A table of transverse speed of sound, longitudinal speed of sound and Young's modulus for crystals of four elements

For 11 crystals of four elements, the transverse speed of sound, longitudinal speed of sound and Young's modulus were calculated with PBEsol using VASP, and the results are given below.

| crystal | structure | transverse speed of sound (km/s) | longitudinal speed of sound (km/s) | Young's modulus (GPa) |
|---|---|---|---|---|
| K2PtI2Br2 | Cmmm | 1.16 | 2.048 | 15 |
| Cs2TeBr5Cl | I4mm | 1.21 | 2.127 | 16 |
| BaCa2AsP | P4mm | 1.72 | 3.695 | 24 |
| TlAgHg2Te4 | I-42m | 1.34 | 2.830 | 36 |
| Sn3TeSeS | Cm | 2.21 | 3.818 | 75 |
| Al6Sb2As3P | P31m | 3.05 | 5.500 | 89 |
| Ga4SbAs2P | Pm | 2.77 | 4.811 | 99 |
| Al2GaAs2P | Cm | 3.34 | 5.899 | 108 |
| Ba2TaSnO6 | Fm-3m | 3.01 | 5.562 | 175 |
| NiPtSiGe | Pmc2_1 | 2.75 | 5.149 | 206 |
| CuAgRhIr | P3m1 | 2.43 | 4.838 | 218 |

The longitudinal speed of sound and the transverse speed of sound tend to rise together: a higher longitudinal speed of sound usually goes with a higher transverse speed of sound. The tendency does not hold for Ba2TaSnO6 and Al6Sb2As3P. Although the longitudinal speed of sound of Ba2TaSnO6 is higher (5.562 km/s against 5.500 km/s), its transverse speed of sound is lower (3.01 km/s against 3.05 km/s).